### A table of crystals that contain tin: Debye temperature, elastic constant C12, longitudinal speed of sound and density

Here are 7 crystals that contain tin, each with its Debye temperature, elastic constant C12, longitudinal speed of sound and density as calculated using PET-MAD-S 1.6 in UPET.

| crystal | elastic Debye temperature (K) | C12 (GPa) | longitudinal speed of sound (km/s) | density (g/cm³) |
|---|---|---|---|---|
| ZnIrRuSn (P4mm) | 347.5 | 140.00 | 4.8 | 13.24 |
| InCu2Pd2SnBi2 (P3m1) | 191.9 | 80.23 | 3.5 | 10.01 |
| ZrPdSn (half-Heusler) | 318.5 | 88.41 | 4.9 | 8.19 |
| SnPb4Se5 (I4/mmm) | 186.3 | 51.00 | 3.2 | 7.64 |
| SnP (rock salt) | 315.3 | 33.11 | 4.7 | 5.82 |
| MgZnSnSe4 (I-4) | 216.4 | 19.70 | 3.5 | 4.57 |
| Mg3Sn (Cu3Au type) | 331.8 | 26.03 | 4.8 | 3.60 |

For Debye temperature, ZnIrRuSn sits at the upper end of the table with 347.5 K and SnPb4Se5 at the lower end with 186.3 K. As a loose trend, the Debye temperature is higher in those crystals whose longitudinal speed of sound is higher. One pair that breaks the pattern is ZrPdSn and ZnIrRuSn. Although ZrPdSn has a higher longitudinal speed of sound (4.9 km/s, compared with 4.8 km/s for ZnIrRuSn), its Debye temperature is lower (318.5 K, compared with 347.5 K). Calculations of this type do not settle whether every crystal listed here can be made, and some of them are purely hypothetical.